Point defects in crystals that contain silicon: maximum atomic orbital moment and maximum atomic spin moment

The table lists the maximum atomic orbital moment and maximum atomic spin moment of 7 point defects in crystals that contain silicon, calculated with PBEsol+SOC in VASP. Geometries come from a prior relaxation with PBEsol.

| crystal | crystal structure | defect | max. orbital moment of an atom (μB) | max. spin moment of an atom (μB) |
|---|---|---|---|---|
| CoSi | CsCl type | Ga-doped, cell of 32 atoms | 0.01 | 0.5 |
| BaSi2 | Pnma | Mo-doped, cell of 24 atoms | 0.01 | 1.1 |
| UOs2Si2 | I4/mmm | Bi-doped, cell of 40 atoms | 1.74 | 1.1 |
| HfSiO4 | I4_1/amd | 25% Re | 0.11 | 2.1 |
| Fe11Si5 | Pm-3m | Sb-doped, cell of 32 atoms | 0.05 | 2.6 |
| FeCo2Si | Heusler | Zn-doped, cell of 32 atoms | 0.07 | 2.7 |
| WSi2 | I4/mmm | Gd-doped, cell of 27 atoms | 0.00 | 6.8 |

Gd-doped WSi2 has the largest maximum atomic spin moment in the table (6.8 μB), Ga-doped CoSi the smallest maximum atomic spin moment (0.5 μB). In this table, the maximum atomic orbital moment does not follow the maximum atomic spin moment in any clear way.